# Crystals of space group P31m that contain carbon: volume per atom and lattice parameter c

For 9 crystals of space group P31m that contain carbon, the table gives the volume per atom and lattice parameter c that UPET 0.3.1 yields at the PET-OMAD-S level.

```
crystal       volume per atom (Å³)  c (Å)
HfWCN                        11.04  5.793
Hf3W3C5N                     11.28  5.770
TaWCN                        10.52  5.718
Zr3HfNb2C3N3                 11.60  5.421
Zr2Hf3TiC3N3                 11.65  5.414
ZrHf3Ti2C3N3                 11.21  5.339
Hf5NbC3                      15.72  5.208
Hf3TiSi2C6                   13.01  4.721
Hf3Ti2SiC6                   13.09  4.476
```

A larger lattice parameter c tends to go with a smaller volume per atom in this set. Zr3HfNb2C3N3 and ZrHf3Ti2C3N3 run against this tendency: Zr3HfNb2C3N3 has the larger lattice parameter c of the two (5.421 Å against 5.339 Å), yet its volume per atom, 11.60 Å³, is larger than that of ZrHf3Ti2C3N3, 11.21 Å³. The lattice parameter c reaches its maximum for HfWCN (5.793 Å) and its minimum for Hf3Ti2SiC6 (4.476 Å).